### Density, minimum direct gap and volume per atom for a set of crystals of three elements

This table holds the density, minimum direct gap and volume per atom of 17 crystals of three elements. All values were computed in VASP 6.6.1 at the PBE+D3(BJ) level.

```json
[
  {"crystal": "AlPS4", "structure": "P222", "density (g/cm³)": 2.113, "minimum direct gap (eV)": 2.629, "volume per atom (Å³)": 24.39},
  {"crystal": "ScB5N6", "structure": "P-62m", "density (g/cm³)": 2.697, "minimum direct gap (eV)": 2.522, "volume per atom (Å³)": 9.39},
  {"crystal": "MgCd2Cl6", "structure": "P-31m", "density (g/cm³)": 3.546, "minimum direct gap (eV)": 3.844, "volume per atom (Å³)": 24.03},
  {"crystal": "SrHCl", "structure": "P4/nmm", "density (g/cm³)": 3.584, "minimum direct gap (eV)": 4.027, "volume per atom (Å³)": 19.16},
  {"crystal": "TaSbCl8", "structure": "Cmmm", "density (g/cm³)": 3.593, "minimum direct gap (eV)": 1.178, "volume per atom (Å³)": 27.09},
  {"crystal": "NaBiCl4", "structure": "C2/m", "density (g/cm³)": 3.695, "minimum direct gap (eV)": 2.785, "volume per atom (Å³)": 28.00},
  {"crystal": "MgSnO2", "structure": "I4mm", "density (g/cm³)": 4.266, "minimum direct gap (eV)": 2.054, "volume per atom (Å³)": 17.03},
  {"crystal": "Zr2SeS3", "structure": "P-3m1", "density (g/cm³)": 4.459, "minimum direct gap (eV)": 1.013, "volume per atom (Å³)": 22.20},
  {"crystal": "ZrHfBr8", "structure": "P2", "density (g/cm³)": 4.689, "minimum direct gap (eV)": 2.813, "volume per atom (Å³)": 32.19},
  {"crystal": "Zn2In2S5", "structure": "P-3m1", "density (g/cm³)": 4.965, "minimum direct gap (eV)": 0.360, "volume per atom (Å³)": 19.35},
  {"crystal": "Cu2WS4", "structure": "I-42m", "density (g/cm³)": 5.108, "minimum direct gap (eV)": 1.736, "volume per atom (Å³)": 20.40},
  {"crystal": "Mo2SeS3", "structure": "R3m", "density (g/cm³)": 5.726, "minimum direct gap (eV)": 1.329, "volume per atom (Å³)": 17.74},
  {"crystal": "TaVO5", "structure": "P2_1/m", "density (g/cm³)": 6.089, "minimum direct gap (eV)": 2.100, "volume per atom (Å³)": 12.15},
  {"crystal": "Mo2Se3S", "structure": "P2_1/m", "density (g/cm³)": 6.655, "minimum direct gap (eV)": 1.110, "volume per atom (Å³)": 19.17},
  {"crystal": "In2Cd2O5", "structure": "P-3m1", "density (g/cm³)": 7.272, "minimum direct gap (eV)": 0.620, "volume per atom (Å³)": 13.56},
  {"crystal": "HfPt2Se6", "structure": "C2/m", "density (g/cm³)": 8.789, "minimum direct gap (eV)": 0.606, "volume per atom (Å³)": 21.89},
  {"crystal": "LiAuO", "structure": "Fddd", "density (g/cm³)": 9.660, "minimum direct gap (eV)": 0.519, "volume per atom (Å³)": 12.60}
]
```

The largest minimum direct gap in the set belongs to SrHCl at 4.027 eV, the smallest to Zn2In2S5 at 0.360 eV. In most cases a crystal whose minimum direct gap is larger than another's has a density that is lower. TaVO5 and Zr2SeS3 go the other way. Although the minimum direct gap of TaVO5 is larger (2.100 eV versus 1.013 eV), its density of 6.089 g/cm³ is higher than the 4.459 g/cm³ found for Zr2SeS3. The tendency also breaks for ZrHfBr8 and TaSbCl8. The minimum direct gap is larger for ZrHfBr8 (2.813 eV) than for TaSbCl8 (1.178 eV), yet the density is higher for ZrHfBr8 (4.689 g/cm³) than for TaSbCl8 (3.593 g/cm³). Split by whether they contain chlorine, the crystals give mean minimum direct gaps of 2.958 eV (the 4 that do) and 1.493 eV (the rest).